## Table of birefringence, electronic permittivity, static permittivity and density for crystals of space group R32 that contain oxygen

The following table summarises the birefringence, electronic permittivity, static permittivity and density of 6 crystals of space group R32 that contain oxygen, each calculated with PBE as implemented in VASP.

\begin{tabular}{lrrrr}
\hline
crystal & birefringence, extraordinary less ordinary index & electronic relative permittivity & static relative permittivity & density (g/cm³) \\
\hline
KBe2BO3F2 & -0.09 & 2.159 & 5.7 & 2.285 \\
BaAl2B2O7 & -0.08 & 2.498 & 6.0 & 2.952 \\
MgGeO3 & 0.04 & 3.867 & 12.2 & 4.817 \\
ZnSiO3 & -0.05 & 3.921 & 20.0 & 5.109 \\
MgSnO3 & 0.02 & 4.020 & 11.2 & 5.437 \\
ScInO3 & -0.08 & 4.772 & 17.6 & 5.457 \\
\hline
\end{tabular}

The order of the crystals by density matches their order by electronic permittivity in every case. The density ranges from 2.285 g/cm³ for KBe2BO3F2 to 5.457 g/cm³ for ScInO3.